Single layers that contain sulfur: band gap and electron affinity

The table below lists the band gap and electron affinity of 7 single layers that contain sulfur, calculated with PBE in VASP 6.6.1.

```
crystal	band gap (eV)	electron affinity (eV)
ZrHfSeS3	0.9	5.25
Zr3SeS5	0.9	5.23
Hf3Se2S4	0.9	5.02
Bi6Te6SeS2	0.9	4.57
Ga3TeSeS	1.7	4.00
Ga6Te2SeS3	1.7	4.00
MgSnP2S6	1.9	3.85
```

ZrHfSeS3 has the largest electron affinity in the table, 5.25 eV, and MgSnP2S6 the smallest, 3.85 eV. As a rule, the band gap tends to be smaller where the electron affinity is larger.